Results on band gaps for crystals that contain silicon

So far, 11 crystals that contain silicon have been calculated with HSE06@PBE in GPAW, and their band gaps are listed in the table. As input, the calculations used structures previously relaxed with PBE. As for the mean atomic mass, it is given by the formula rather than computed. Whether each of these crystals can actually be made is not shown by such calculations. Some of them exist only on paper.

\begin{tabular}{lrr}
\hline
crystal & band gap (eV) & mean atomic mass (u) \\
\hline
SiSn (R-3m) & 0.770 & 73.40 \\
ZrHf2SiO8 (Amm2) & 5.428 & 50.36 \\
SiGeO4 (P6\_3) & 6.111 & 27.45 \\
Si9Ge5 (Cm) & 1.084 & 43.99 \\
Zr2Pt2SiGe (R3m) & 1.442 & 112.22 \\
Si3GeO8 (Pmmm) & 5.649 & 23.74 \\
Si3GeO8 (Imm2) & 5.566 & 23.74 \\
MgSiO3 (C2/m) & 6.334 & 20.08 \\
SiGe2Sn3O12 (P2) & 4.112 & 40.08 \\
HfSi2SnO8 (Pmmm) & 3.643 & 40.11 \\
WSiO5 (I4mm) & 3.496 & 41.70 \\
\hline
\end{tabular}

At 6.334 eV, the band gap of MgSiO3 is the largest in the set, while SiSn comes lowest with 0.770 eV. Where the mean atomic mass is higher, the band gap is usually smaller. Against this trend, ZrHf2SiO8 has a higher mean atomic mass than HfSi2SnO8 (50.36 u and 40.11 u), but its band gap of 5.428 eV is larger than the 3.643 eV of HfSi2SnO8.